Below you will find 9 crystals of space group R3m. Their effective hole mass, volume per atom and band gap were calculated with MS2, and GPAW 26.7.0 was the program used.

```
crystal,hole mass (mₑ),volume per atom (Å³),band gap (eV)
NaCNO,2.41,14.000,4.820
CuAgCl2,1.01,22.301,0.401
GaBN2,0.55,8.811,2.933
MgCdSeS,0.46,25.625,2.128
BeCdSeS,0.45,20.887,2.312
B2PN,0.33,8.743,0.782
Al2AsP,0.32,21.707,1.744
ZnCdSeS,0.30,23.879,1.483
Ga2CS,0.28,16.385,1.087
```

A first guess might be that band gap and volume per atom go together, but in this table they show no clear relation. Splitting the table into two groups helps. Those that contain nitrogen, 3 crystals in all, average 10.518 Å³ in volume per atom, compared with 21.797 Å³ for the rest. Looking down the column, MgCdSeS has the largest volume per atom in the table (25.625 Å³), while B2PN has the smallest (8.743 Å³). Whether all of these crystals can be made is not something these calculations show. Some of them exist only on paper.